## Calculated minimum direct gaps of crystals that contain arsenic

For 11 crystals that contain arsenic we have calculated the minimum direct gaps with GLLB-SC, using GPAW, and the results are collected in the following table. Before these calculations were made, the structures were relaxed with LDA, a different method. The mean atomic mass needs no calculation of this kind, since the formula determines it.

| crystal | structure | mean atomic mass (u) | minimum direct gap (eV) |
|---|---|---|---|
| Al3AsP2 | P3m1 | 36.3 | 3.5 |
| Al2AsP | P3m1 | 40.0 | 3.4 |
| B3SbAs2 | Imm2 | 50.7 | 1.7 |
| B2SbAs | R3m | 54.6 | 1.9 |
| Ga2AsP | P3m1 | 61.3 | 1.7 |
| GaAlAs2 | Cm | 61.6 | 2.0 |
| AlGa6InAs6P2 | Cm | 67.0 | 1.4 |
| ZnGeAs2 | I-42d | 72.0 | 0.8 |
| BaCa2As2 | P-3m1 | 73.5 | 3.0 |
| Ga2InAs3 | Imm2 | 79.8 | 0.7 |
| SbAs5Te5Se4 | Cm | 96.7 | 0.2 |

As a broad tendency, the crystals with the higher mean atomic mass are those with the smaller minimum direct gap, but the tendency admits exceptions. The tendency does not hold for BaCa2As2 and B3SbAs2. Here the crystal with the higher mean atomic mass, BaCa2As2 (73.5 u against 50.7 u), has the larger minimum direct gap: 3.0 eV against 1.7 eV. Of all the crystals in the table, Al3AsP2 has the largest minimum direct gap, 3.5 eV, and SbAs5Te5Se4 the smallest, 0.2 eV.